**Computed longitudinal speed of sound and transverse speed of sound for crystals that contain zirconium**

This memo reports the longitudinal speed of sound and transverse speed of sound of 12 crystals that contain zirconium. All values were calculated with PBEsol using the unnamed code.

```
crystal	structure	longitudinal speed of sound (km/s)	transverse speed of sound (km/s)
ZrHfN2	P4/mmm	6.8	3.927
ZrGeO4	P2_1/c	7.8	4.303
La3ZrO	Pm-3m	4.0	2.164
ZrTi3N2	Amm2	8.1	4.593
Zr6ZnSb2	P-62m	5.3	2.955
Zr3HfN4	Pm-3m	7.4	4.269
ZrMoN2	P312	8.0	4.517
Cs2ZrBr6	Fm-3m	2.1	1.176
ZrHf2TiN4	C2/m	6.9	4.013
Zr2TiPdSi4	Pm	5.9	2.729
ThZr2O6	P-31m	6.2	3.210
ZrHf2AlN	Cmc2_1	5.4	3.199
```

The longitudinal speed of sound ranges from 2.1 km/s for Cs2ZrBr6 to 8.1 km/s for ZrTi3N2. A tendency is apparent: where the longitudinal speed of sound is higher, the transverse speed of sound is usually higher as well. The tendency is not followed by Zr2TiPdSi4 and Zr6ZnSb2. Here Zr2TiPdSi4 has the higher longitudinal speed of sound, 5.9 km/s compared with 5.3 km/s, while its transverse speed of sound of 2.729 km/s is lower than the value of 2.955 km/s for Zr6ZnSb2. Separating the 6 crystals that contain nitrogen from the rest gives mean longitudinal speeds of sound of 7.1 km/s and 5.2 km/s, respectively.